# Data set on crystals that contain potassium: density, mean nearest-neighbour distance and band gap

Calculated values of density, mean nearest-neighbour distance and band gap are given for 16 crystals that contain potassium. All calculations were carried out in CP2K at the optB88-vdW level.

| crystal | structure | density (g/cm³) | mean nearest-neighbour distance (Å) | band gap (eV) |
|---|---|---|---|---|
| KCuF2 | P4/mmm | 3.8 | 2.4673 | 0.0 |
| KBiS2 | R-3m | 4.7 | 2.9693 | 1.4 |
| K2NaRhF6 | Fm-3m | 3.6 | 2.2096 | 2.0 |
| KLaTe2 | R-3m | 4.6 | 3.3295 | 1.4 |
| KNbO3 | R3m | 4.5 | 2.0919 | 2.2 |
| KZnBi | P4/nmm | 5.5 | 3.1550 | 0.0 |
| KNbCl6 | P2_1 | 2.5 | 2.4795 | 2.0 |
| KLi3F4 | Pm-3m | 2.3 | 2.3205 | 6.0 |
| K2PtH4 | I4/mmm | 3.7 | 1.9946 | 2.6 |
| K2PtC2 | P-3m1 | 4.2 | 2.1070 | 0.9 |
| KVSe2 | C2/c | 3.7 | 2.6346 | 0.2 |
| K2PdS2 | Immm | 3.4 | 2.7372 | 1.0 |
| KNbCl6 | F-43m | 2.5 | 2.5095 | 1.9 |
| KNbO3 | Amm2 | 4.5 | 2.0873 | 1.9 |
| KScI2N2 | P4/mbm | 3.3 | 2.3300 | 0.0 |
| K3Ba | Fm-3m | 1.5 | 4.4669 | 0.0 |

The lowest density was calculated for K3Ba, 1.5 g/cm³, whereas KZnBi reaches the highest density in the set, 5.5 g/cm³. No clear relation between density and band gap is apparent in this table.